# Computed mean nearest-neighbour distance and surface energy of films with (100) faces that contain nitrogen

This memo covers 18 films with (100) faces that contain nitrogen. For each one the table gives mean nearest-neighbour distance and surface energy, as calculated with SevenNet-l3i5 in SevenNet.

| crystal | crystal structure | film | mean nearest-neighbour distance (Å) | surface energy (J/m²) |
|---|---|---|---|---|
| SiGeN2O(100) | P2_1 | 14.4 Å | 1.695 | 1.7 |
| LaNiBN(100) | P4/nmm | 3.7 Å | 1.813 | 1.2 |
| AlGa2N3(100) | Imm2 | 6.3 Å | 1.868 | 1.9 |
| Al2GaInN4(100) | I-4 | 9.2 Å | 1.883 | 2.4 |
| TaNO(100) | C2/m | 12.4 Å | 1.943 | 0.9 |
| AlIn2N3(100) | Cmc2_1 | 10.2 Å | 1.980 | 1.3 |
| NbCr2WN2(100) | P4/nmm | 6.0 Å | 1.983 | 2.5 |
| Ti3MoN2(100) | Imm2 | 8.3 Å | 2.033 | 1.8 |
| TaVN2(100) | Imm2 | 7.1 Å | 2.040 | 2.5 |
| ScCu2IN2(100) | I-4m2 | 4.0 Å | 2.066 | 0.2 |
| Sc2Al2InN5(100) | C2/m | 17.6 Å | 2.067 | 2.1 |
| Sc3In2N5(100) | C2/m | 4.6 Å | 2.087 | 1.8 |
| Ta2Mo2CN(100) | I-4m2 | 8.7 Å | 2.091 | 2.0 |
| GaIn2As2N(100) | Imm2 | 3.9 Å | 2.123 | 0.3 |
| HfTiN(100) | Cmmm | 10.4 Å | 2.129 | 1.5 |
| ZrHfN(100) | Pmn2_1 | 6.6 Å | 2.135 | 1.3 |
| In5AsN4(100) | Imm2 | 5.5 Å | 2.166 | 0.8 |
| Hf2CN(100) | C2/m | 14.6 Å | 2.224 | 2.7 |

For mean nearest-neighbour distance, the range runs from 1.695 Å for SiGeN2O(100) up to 2.224 Å for Hf2CN(100). We could not find any clear link between mean nearest-neighbour distance and surface energy in these results. Look at ScCu2IN2(100) and Sc3In2N5(100): with mean nearest-neighbour distance at 2.066 Å and 2.087 Å they are close, yet the surface energy is 0.2 J/m² for one and 1.8 J/m² for the other.